The Young's modulus, bulk modulus and volume per atom of 12 crystals of space group I4/mmm appear in the table that follows. They come from calculations with PBEsol, carried out in the unnamed code.

```
crystal       Young's modulus (GPa)  bulk modulus (GPa)  volume per atom (Å³)
Ba8Sb4H2O                     53.95                  36                 32.85
La2Sb                         78.89                  57                 31.32
Ti2Ta3                        83.14                 161                 17.09
TiTaAl2                      188.64                 144                 15.97
NbPt2                        193.24                 263                 15.94
Pd8Mo                        211.41                 218                 14.53
Zn3AgPt4                     185.73                 201                 14.46
Fe2Ni5Pd                     268.03                 218                 11.25
Hf4TiN5                      438.57                 282                 11.06
Mg2CoNi4RhC2                 229.12                 203                 11.04
Ti2MoN3                      384.99                 322                  9.48
C                            949.09                 417                  5.93
```

No crystal in the table exceeds the volume per atom of Ba8Sb4H2O, which is 32.85 Å³, and none falls below that of C, which is 5.93 Å³. As a general tendency, where the volume per atom is larger, the Young's modulus is lower. This does not hold for every pair. Although the volume per atom of NbPt2 (15.94 Å³) is larger than that of Zn3AgPt4 (14.46 Å³), the Young's modulus of NbPt2 is higher: 193.24 GPa against 185.73 GPa.